**Calculated mean nearest-neighbour distance, minimum direct gap and density across crystals of three elements**

Using CP2K with PBE, we calculated the mean nearest-neighbour distance, minimum direct gap and density of 15 crystals of three elements, and the results are collected in the table. Mean atomic mass is not a calculated result but follows from the chemical formula.

```
crystal,structure,mean nearest-neighbour distance (Å),minimum direct gap (eV),mean atomic mass (u),density (g/cm³)
PtPbF6,R-3m,2.070,2.0,64.53,7.4
BiSbO4,Cmmm,2.107,1.4,65.79,7.2
HfTi3O8,P-4m2,1.935,2.3,37.51,6.0
Zn2In2O5,P6_3/mmc,2.049,0.7,48.93,6.0
ZrTeO,half-Heusler,2.774,0.9,78.27,5.9
YNbO4,P2_1,2.023,3.1,40.97,5.5
ZrHfS4,I-4m2,2.521,0.9,66.33,4.7
GaIn2P3,I-4m2,2.499,0.5,65.38,4.4
CaZrO3,P4mm,2.107,4.0,35.86,4.1
CsSrBr3,P1,3.240,4.3,92.05,3.5
Rb2BrF,P4/mbm,2.984,3.5,67.46,3.4
Rb3TaSe4,I-42m,2.803,2.3,94.15,3.3
K3GaSe3,P2_1/c,2.822,2.1,60.56,3.0
Ca2NCl,P-3m1,2.589,2.3,32.40,2.7
Ca3PCl3,Pm-3m,2.861,2.1,36.79,2.3
```

- Crystals with a larger mean nearest-neighbour distance mostly have a lower density, though there are exceptions.
- ZrTeO and CaZrO3 run against this tendency: ZrTeO has the larger mean nearest-neighbour distance of the two (2.774 Å against 2.107 Å), yet its density is higher (5.9 g/cm³ against 4.1 g/cm³).
- The comparison of CsSrBr3 with Ca2NCl runs against the tendency too: mean nearest-neighbour distance is 3.240 Å for CsSrBr3 and 2.589 Å for Ca2NCl, so CsSrBr3 has the larger mean nearest-neighbour distance, but density is 3.5 g/cm³ for CsSrBr3 and 2.7 g/cm³ for Ca2NCl, which makes it higher for CsSrBr3.
- CsSrBr3 has the largest mean nearest-neighbour distance in the table, at 3.240 Å, and HfTi3O8 the smallest, at 1.935 Å.
- ZrTeO and K3GaSe3 have nearly the same mean nearest-neighbour distance (2.774 Å and 2.822 Å) but clearly different density: 5.9 g/cm³ against 3.0 g/cm³.